Computed values of density of states near the Fermi level, maximum atomic spin moment, change in volume per atom and substitution energy across point defects in crystals that contain nickel

The following table contains 7 point defects in crystals that contain nickel. For each, the density of states near the Fermi level, maximum atomic spin moment, change in volume per atom and substitution energy were computed with PBEsol in VASP 6.6.1.

| crystal | crystal structure | defect | DOS within 0.4 eV of the Fermi level (states/eV per atom) | max. spin moment of an atom (μB) | change in volume (%) | substitution energy (eV) |
|---|---|---|---|---|---|---|
| AlNi6Cu | P4/mmm | Zn-doped, cell of 32 atoms | 1.10 | 0.419 | 0.412 | -0.653 |
| NiCu | P4/mmm | Co-doped, cell of 32 atoms | 1.39 | 1.683 | 0.165 | 0.409 |
| CoNiSi | half-Heusler | Ge-doped, cell of 24 atoms | 1.28 | 1.081 | 0.814 | 0.445 |
| NiS2 | Pa-3 | Pt-doped, cell of 24 atoms | 0.70 | 0.056 | 2.286 | 0.492 |
| ZnAl4Ni | I422 | Mn-doped, cell of 24 atoms | 0.43 | 0.736 | 0.308 | 1.025 |
| LaZnNi | P-62m | Fe-doped, cell of 27 atoms | 0.72 | 1.865 | 0.264 | 1.150 |
| Al2CoNi | P4/mmm | Ga-doped, cell of 32 atoms | 0.49 | 0.454 | 2.019 | 1.770 |

Of the crystals in the table, Co-doped NiCu has the highest density of states near the Fermi level at 1.39 states/eV per atom, and Mn-doped ZnAl4Ni the lowest at 0.43 states/eV per atom. A higher substitution energy mostly goes together with a lower density of states near the Fermi level in this table. The tendency does not hold for Co-doped NiCu and Zn-doped AlNi6Cu: with 0.409 eV the substitution energy of Co-doped NiCu is higher than the -0.653 eV of Zn-doped AlNi6Cu, while the density of states near the Fermi level of Co-doped NiCu, 1.39 states/eV per atom, is higher than that of Zn-doped AlNi6Cu, 1.10 states/eV per atom. The mean density of states near the Fermi level is 0.67 states/eV per atom for the 3 crystals that contain aluminium and 1.02 states/eV per atom for all other crystals in the table.

Only neutral defects are considered, and the energies refer to exchange of atoms with the pure elements.